Point defects in crystals that contain gallium: outward shift of the neighbours and maximum shift of a host atom

The table lists outward shift of the neighbours and maximum shift of a host atom for 10 point defects in crystals that contain gallium, calculated with PBEsol in GPAW.

\begin{tabular}{lrrrr}
\hline
crystal & crystal structure & defect & mean outward shift of neighbours (Å) & max. shift of a host atom (Å) \\
\hline
GaInAs2 & P3m1 & In-on-Ga antisite, cell of 36 atoms & 0.12 & 0.123 \\
Ga2SbAs & P-4m2 & As vacancy, +2.4\% biaxial strain in the (001) plane, cell of 31 atoms & -0.38 & 0.600 \\
Ga3AlAs4 & P3m1 & As vacancy (site 4 of 4), cell of 31 atoms & -0.16 & 0.425 \\
Ga5InAs6 & P3m1 & In-on-Ga antisite (site 3 of 5), cell of 36 atoms & 0.12 & 0.129 \\
MgGa3 & P6\_3/mmc & Mg-on-Ga antisite, cell of 24 atoms & 0.02 & 0.099 \\
AlGa5As6 & P3m1 & As-on-Ga antisite (site 3 of 5), cell of 36 atoms & 0.12 & 0.157 \\
Al2GaAs3 & Imm2 & As vacancy (next to 3 Al and 1 Ga), cell of 29 atoms & -0.30 & 0.448 \\
GaS & – & S vacancy, sheet, cell of 35 atoms & -0.24 & 0.286 \\
GaSb & wurtzite & Ga-on-Sb antisite, cell of 36 atoms & -0.16 & 0.166 \\
AlGa3In2As6 & Pm & Al-on-In antisite (site 1 of 2), cell of 24 atoms & -0.11 & 0.138 \\
\hline
\end{tabular}

A larger maximum shift of a host atom is mostly accompanied by a smaller outward shift of the neighbours. The tendency does not hold for the In-on-Ga antisite in Ga5InAs6 compared with the Mg-on-Ga antisite in MgGa3. Although the maximum shift of a host atom of the In-on-Ga antisite in Ga5InAs6 is larger (0.129 Å against 0.099 Å), its outward shift of the neighbours, 0.12 Å, is larger than the 0.02 Å of the Mg-on-Ga antisite in MgGa3. The largest maximum shift of a host atom in the table belongs to the As vacancy in Ga2SbAs (0.600 Å), the smallest to the Mg-on-Ga antisite in MgGa3 (0.099 Å). Mean maximum shift of a host atom: 0.130 Å for the 3 crystals that contain indium, 0.312 Å for the remaining crystals.